Computed formation energy, transverse speed of sound and bulk modulus for a set of crystals that contain sulfur

This table gives calculated formation energy, transverse speed of sound and bulk modulus for 13 crystals that contain sulfur. The method is PET-MAD-S 1.6, and the program is UPET 0.3.1.

```
crystal,structure,formation energy (eV/atom),transverse speed of sound (km/s),bulk modulus (GPa)
Zn3Cd2SeS4,I-4m2,-0.9058,2.219,66
AgSbS2,Pnma,-0.2682,1.445,34
Sc2GeS,R-3m,-1.5222,3.435,80
Zr2CdHgS6,R32,-1.2160,2.540,89
CdHg4Se4S,Imm2,-0.3577,1.340,48
Cd6Hg2Te6SeS,R3m,-0.5133,1.470,40
Li2SeC2SN2,Pm,-0.4061,1.781,16
Pb5SeS4,C2/m,-0.7009,1.862,54
InCd2SbS4Br2,Cm,-0.7468,1.580,28
Mg5HgTe3S3,P3m1,-1.0851,2.038,44
Mg5TeS4,I-4m2,-1.5312,2.822,53
Sn4Se5S3,Cm,-0.4519,2.171,42
BeAg2GeS4,I-4,-0.5660,2.229,64
```

In general, the transverse speed of sound is lower where the formation energy is higher, though not in every case. The tendency does not hold for Sn4Se5S3 and InCd2SbS4Br2. The formation energy of Sn4Se5S3 is higher (−0.4519 eV/atom against −0.7468 eV/atom), but its transverse speed of sound is higher (2.171 km/s against 1.580 km/s). Another exception: BeAg2GeS4 has a higher formation energy than Mg5HgTe3S3 (−0.5660 eV/atom against −1.0851 eV/atom), yet its transverse speed of sound is higher, 2.229 km/s compared with 2.038 km/s.